Calculated values of the work function and density of states near the Fermi level are reported here for 10 films that contain nitrogen. All calculations used PBEsol as implemented in CP2K 2026.2. All calculations start from geometries previously relaxed with PBE.

| crystal | crystal structure | film | work function (eV) | DOS within 0.2 eV of the Fermi level (states/eV per atom) |
|---|---|---|---|---|
| HfVN2(11-20) | P-6m2 | 7.4 Å | 3.905 | 0.67 |
| TaWN2(11-20) | P-6m2 | 8.7 Å | 4.538 | 0.35 |
| TiMoN2(10-10) | P-3m1 | 5.0 Å | 4.534 | 0.52 |
| Zr2HfN3(100) | C2/m | 6.9 Å | 2.506 | 0.32 |
| NbN(11-20) | WC type | 7.4 Å | 4.122 | 0.57 |
| Ti3CN2(10-10) | P-3m1 | 10.5 Å | 3.921 | 0.40 |
| TaW2MoN4(11-20) | P3m1 | 4.3 Å | 4.308 | 0.58 |
| TiN(001) | rock salt | 4.2 Å | 2.687 | 0.52 |
| Zr3Ti2N5(100) | C2/m | 7.1 Å | 2.884 | 0.47 |
| HfNbN2(010) | C2/m | 7.7 Å | 3.992 | 0.61 |

In terms of density of states near the Fermi level, HfVN2(11-20) (0.67 states/eV per atom) and Zr2HfN3(100) (0.32 states/eV per atom) mark the two ends of the range. The work function and the density of states near the Fermi level of these crystals do not appear to be related in any systematic way. With work function values of 3.921 eV and 3.992 eV, Ti3CN2(10-10) and HfNbN2(010) are close in this respect. Their density of states near the Fermi level, however, is 0.40 states/eV per atom and 0.61 states/eV per atom respectively.